Calculated mean nearest-neighbour distance and effective electron mass of crystals that contain gallium

Listed below are 10 crystals that contain gallium with their mean nearest-neighbour distance and effective electron mass. The values were calculated in CP2K at the LDA level. The mean atomic mass in the table was not a result of the calculations but followed from the formula. Some of these crystals exist only on paper, and calculations of this kind could not show whether all of them can be made.

\begin{tabular}{lrrr}
\hline
crystal & mean nearest-neighbour distance (Å) & mean atomic mass (u) & electron mass (mₑ) \\
\hline
Sc2Al2GaN5 (R3m) & 1.9297 & 28.36 & 1.344 \\
Sc2Al2GaP5 (Imm2) & 2.3831 & 36.85 & 0.820 \\
AlGaS3 (R32) & 2.3621 & 38.58 & 0.435 \\
RbGaO2 (Fd-3m) & 2.2065 & 46.80 & 0.305 \\
YAl2GaN4 (P3m1) & 1.9317 & 33.58 & 0.247 \\
Ga2O3 (R-3c) & 1.9224 & 37.49 & 0.232 \\
Ga3AlN4 (Cm) & 1.9068 & 36.52 & 0.221 \\
Al2Ga2SbAs3 (Pm) & 2.4594 & 67.49 & 0.083 \\
Ga3AlAs4 (R3m) & 2.4337 & 66.98 & 0.043 \\
AlGa6Sb7 (Imm2) & 2.6233 & 92.69 & 0.020 \\
\hline
\end{tabular}

In most cases, a larger effective electron mass went with a lower mean atomic mass. The tendency did not hold for AlGaS3 and Ga3AlN4. AlGaS3 had an effective electron mass of 0.435 mₑ and a mean atomic mass of 38.58 u, while Ga3AlN4 had 0.221 mₑ and 36.52 u, so the larger effective electron mass came with the higher mean atomic mass.

A further exception was found for Sc2Al2GaP5 and YAl2GaN4: Sc2Al2GaP5 had the larger effective electron mass (0.820 mₑ against 0.247 mₑ), yet its mean atomic mass was higher than that of YAl2GaN4 (36.85 u against 33.58 u). The effective electron mass ranged from 0.020 mₑ for AlGa6Sb7 to 1.344 mₑ for Sc2Al2GaN5.